Results for crystals of space group Pm: volume per atom, density and minimum direct gap

Calculations with LDA in SIESTA were carried out for 9 crystals of space group Pm. The table gives the resulting volume per atom, density and minimum direct gap. Unlike the other columns, the mean atomic mass is derived from the formula alone and was not calculated.

| crystal | volume per atom (Å³) | density (g/cm³) | minimum direct gap (eV) | mean atomic mass (u) |
|---|---|---|---|---|
| TaNbO5 | 13.52 | 6.2 | 2.3 | 51 |
| W2Mo2Se7S | 19.25 | 8.2 | 1.1 | 95 |
| Al3Ga2InP6 | 20.83 | 3.5 | 1.4 | 43 |
| ZrHf3Se3S5 | 21.45 | 6.6 | 0.3 | 85 |
| Mo4Te3Se5 | 21.61 | 7.4 | 0.9 | 97 |
| ZrHfSe2S2 | 21.88 | 6.2 | 0.4 | 82 |
| Ga2Sb2As3P | 25.41 | 5.2 | 0.8 | 80 |
| Al3Ga2InSb6 | 29.28 | 5.0 | 0.6 | 89 |
| Pb2TeS | 29.89 | 8.0 | 0.5 | 144 |

- A higher density mostly goes together with a higher mean atomic mass in this table.
- The tendency does not hold for TaNbO5 and Al3Ga2InSb6: with 6.2 g/cm³ the density of TaNbO5 is higher than the 5.0 g/cm³ of Al3Ga2InSb6, while the mean atomic mass of TaNbO5, 51 u, is lower than that of Al3Ga2InSb6, 89 u.
- That Al3Ga2InSb6 is less dense than TaNbO5 while having heavier atoms is explained by the space these atoms take up. The volume per atom is 29.28 Å³, compared with 13.52 Å³ for TaNbO5.

LDA usually gives volumes slightly smaller than measured, and therefore densities that are slightly too high. Whether all of these crystals can actually be prepared is not determined by the calculations, and several of them exist only on paper.